Calculated heat capacity at 300 K and c-axis lattice thermal conductivity at 300 K for crystals of space group P6_3/mmc

The table covers 7 crystals of space group P6_3/mmc. For each one it lists the heat capacity at 300 K and c-axis lattice thermal conductivity at 300 K, as calculated in UPET with PET-OMAD-S.

\begin{tabular}{lrr}
\hline
crystal & isobaric heat capacity at 300 K (J/(K·mol of atoms)) & c-axis lattice thermal conductivity at 300 K (W/(m K)) \\
\hline
C & 6.6 & 1490.0 \\
Si & 20.2 & 85.9 \\
AlCuO2 & 18.0 & 47.2 \\
AlAgO2 & 18.7 & 33.1 \\
YCuO2 & 20.3 & 24.7 \\
GaAgO2 & 20.3 & 21.3 \\
Sn & 24.2 & 8.0 \\
\hline
\end{tabular}

- The c-axis lattice thermal conductivity at 300 K runs from 8.0 W/(m K) for Sn up to 1490.0 W/(m K) for C.
- In most cases, going to a crystal with a higher heat capacity at 300 K brings a lower c-axis lattice thermal conductivity at 300 K.
- The tendency does not hold everywhere. Take Si and AlCuO2: Si has the higher heat capacity at 300 K, 20.2 J/(K·mol of atoms) against 18.0 J/(K·mol of atoms), but its c-axis lattice thermal conductivity at 300 K of 85.9 W/(m K) is higher than the 47.2 W/(m K) of AlCuO2.
- Among the crystals that contain oxygen, of which there are 4, the c-axis lattice thermal conductivity at 300 K averages 31.6 W/(m K). The rest of the table averages 528.0 W/(m K).